# Formation energy and band gap across crystals that contain lanthanum

I ran PW91 calculations in GPAW for 10 crystals that contain lanthanum. The table gives their formation energy and band gap. With PW91, calculated band gaps usually come out smaller than measured ones.

```
crystal    structure  formation energy (eV/atom)  band gap (eV)
LaYF6           P2/m                     -4.1188           6.58
LaLuF6          P2/m                     -4.0370           6.44
LaYO3           P3m1                     -3.4959           4.05
La2O3          P-3m1                     -3.4456           3.85
LaLuO3          P3m1                     -3.4261           4.11
La2ScAlO6     P4/mmm                     -3.3603           3.04
LaH2F         P6/mmm                     -1.6777           2.48
LaGa2         P6/mmm                     -0.6931           0.00
LaH2        fluorite                     -0.6494           0.00
LaCu2         P6/mmm                     -0.2485           0.00
```

For formation energy, LaCu2 is at the top with -0.2485 eV/atom. LaYF6 is at the bottom with -4.1188 eV/atom. Crystals with a higher formation energy mostly have a smaller band gap. It is a tendency, not a strict rule. LaLuO3 is one case that doesn't fit. Its formation energy of -3.4261 eV/atom is higher than the -3.4959 eV/atom of LaYO3. Its band gap of 4.11 eV is larger than the 4.05 eV of LaYO3. 4 crystals in the table contain oxygen. Their mean formation energy is -3.4320 eV/atom, against -1.9041 eV/atom for the others.